# Calculated change in volume per atom, distance to the site's neighbours and density of states near the Fermi level of point defects in crystals that contain strontium

For 10 point defects in crystals that contain strontium, the following table gives the change in volume per atom, distance to the site's neighbours and density of states near the Fermi level. All values were calculated with PBE, using VASP.

| crystal | crystal structure | defect | change in volume (%) | mean distance to neighbours (Å) | DOS within 0.4 eV of the Fermi level (states/eV per atom) |
|---|---|---|---|---|---|
| Sr5Si2Se | P4/mmm | 20% La | −4.692 | 3.339 | 0.724 |
| SrCo2As2 | I4/mmm | Pt-doped, cell of 25 atoms | 1.596 | 2.503 | 0.704 |
| Sr2Co2O5 | P4/mmm | 12.5% Mn | 0.712 | 1.884 | 0.528 |
| SrZrIn6 | P4/mmm | 4.17% Al | −0.967 | 3.252 | 0.500 |
| SrZnPdSi2 | I-4m2 | In-doped, cell of 25 atoms | 1.869 | 2.670 | 0.314 |
| SrAl4 | I4/mmm | Ca-doped, cell of 25 atoms | −1.032 | 3.480 | 0.296 |
| SrCu2Sb2 | Cmme | Ag-doped, cell of 30 atoms | 1.470 | 2.843 | 0.282 |
| SrFeO3 | cubic perovskite | 14.3% La | 0.053 | 2.679 | 0.275 |
| SrCuO2 | Cmcm | 6.25% P | 2.222 | 2.214 | 0.239 |
| Sr2CoH6 | Fm-3m | Bi-doped, cell of 36 atoms | 1.682 | 2.703 | 0.203 |

The distance to the site's neighbours ranges from 1.884 Å for Sr2Co2O5 with 12.5% Mn to 3.480 Å for Ca-doped SrAl4. By and large, the distance to the site's neighbours falls as the change in volume per atom rises in this table, so that a larger change in volume per atom usually means a smaller distance to the site's neighbours. Not every pair fits, however. For In-doped SrZnPdSi2 and Sr2Co2O5 with 12.5% Mn the change in volume per atom is 1.869 % and 0.712 %, and the distance to the site's neighbours is 2.670 Å and 1.884 Å, so the larger change in volume per atom here goes with the larger distance to the site's neighbours. Dividing the table into the 3 crystals that contain oxygen and those that do not gives mean distance to the site's neighbours values of 2.259 Å and 2.970 Å respectively.